Overview of outward shift of the neighbours, maximum shift of a host atom, defect formation energy and density of states near the Fermi level in point defects in crystals that contain phosphorus

Here you will find 12 point defects in crystals that contain phosphorus together with their outward shift of the neighbours, maximum shift of a host atom, defect formation energy and density of states near the Fermi level. Every value comes from a PBEsol calculation run in VASP 6.6.1.

| crystal | crystal structure | defect | mean outward shift of neighbours (Å) | max. shift of a host atom (Å) | defect formation energy (eV) | DOS within 0.4 eV of the Fermi level (states/eV per atom) |
|---|---|---|---|---|---|---|
| Al4PN3 | P3m1 | P-on-Al antisite (site 4 of 4), cell of 32 atoms | 0.62 | 0.624 | 0.3 | 0.035 |
| SrPd2AsP | I4mm | P vacancy, cell of 24 atoms | 0.34 | 0.439 | 1.9 | 0.434 |
| AlIn2P3 | P-3m1 | In-on-P antisite (next to 6 In), cell of 24 atoms | 0.18 | 0.178 | 0.6 | 0.332 |
| Al2PN | R-3m | P-on-Al antisite, cell of 28 atoms | 0.17 | 0.265 | 0.3 | 0.194 |
| AlPt5P | P4/mmm | Pt-on-Al antisite, cell of 28 atoms | 0.02 | 0.075 | 3.7 | 0.421 |
| KSrNbPO6 | F-43m | Sr-on-K antisite, cell of 40 atoms | -0.04 | 0.037 | -1.4 | 0.427 |
| CaFe2AsP | I4mm | P-on-As antisite, cell of 25 atoms | -0.04 | 0.038 | -0.8 | 0.536 |
| AlGaPt10P2 | Pmmm | Pt vacancy (site 2 of 4), cell of 27 atoms | -0.05 | 0.088 | 1.2 | 0.235 |
| AlGa4PN4 | R3m | N vacancy (site 2 of 4), cell of 29 atoms | -0.09 | 0.150 | 3.5 | 0.159 |
| Be2Si2As3P | Pm | Si vacancy (next to 3 As and 1 P), cell of 31 atoms | -0.18 | 0.303 | 2.4 | 0.242 |
| In2SbP | P3m1 | P-on-Sb antisite, cell of 36 atoms | -0.20 | 0.205 | -0.4 | 0.062 |
| LiLaSnP2 | Pmmm | P vacancy, cell of 29 atoms | -0.32 | 0.321 | 1.1 | 0.361 |

The defect formation energy spans from -1.4 eV for the Sr-on-K antisite in KSrNbPO6 up to 3.7 eV for the Pt-on-Al antisite in AlPt5P. We see no clear connection between maximum shift of a host atom and defect formation energy across these crystals.

For the defect energies, the defects are neutral and atoms are taken from or returned to the pure elements.